### Computed Poisson's ratio, minimum optical phonon frequency, elastic constant C13 and elastic constant C33 of crystals of space group P-6m2

The table lists the Poisson's ratio, minimum optical phonon frequency, elastic constant C13 and elastic constant C33 of 10 crystals of space group P-6m2, which we calculate with LDA in SIESTA.

| crystal | Poisson's ratio | min. optical phonon at Γ (cm⁻¹) | C13 (GPa) | C33 (GPa) |
|---|---|---|---|---|
| TaCo6W | 0.29 | 116.59 | 191.52 | 600.3 |
| HfWN2 | 0.24 | 136.38 | 185.67 | 694.4 |
| TiWSi2 | 0.30 | 162.00 | 158.55 | 361.9 |
| Sc3Hf | 0.27 | 74.79 | 43.14 | 127.9 |
| PtMoTe4 | 0.26 | 30.35 | 32.46 | 58.7 |
| WMoTe2Se2 | 0.20 | 30.26 | 16.58 | 69.1 |
| GePbC2 | 0.28 | -293.96 | 15.27 | 31.5 |
| GaInTeSe | 0.27 | 18.97 | 15.08 | 44.4 |
| Ga2TeSe | 0.26 | 13.69 | 14.22 | 39.1 |
| Al2TeSe | 0.26 | 14.71 | 11.59 | 37.4 |

TiWSi2 shows the highest minimum optical phonon frequency in the table (162.00 cm⁻¹), while GePbC2 shows the lowest (-293.96 cm⁻¹). Where the elastic constant C33 is higher, the minimum optical phonon frequency is usually higher too.

One exception involves TaCo6W and TiWSi2. The elastic constant C33 of TaCo6W is higher (600.3 GPa against 361.9 GPa), but its minimum optical phonon frequency is lower (116.59 cm⁻¹ against 162.00 cm⁻¹). For the 4 crystals that contain tungsten, the mean minimum optical phonon frequency is 111.31 cm⁻¹, while the remaining crystals average -23.57 cm⁻¹. Negative numbers in the phonon table mark imaginary frequencies. Where one appears, the structure is not stable in the form given.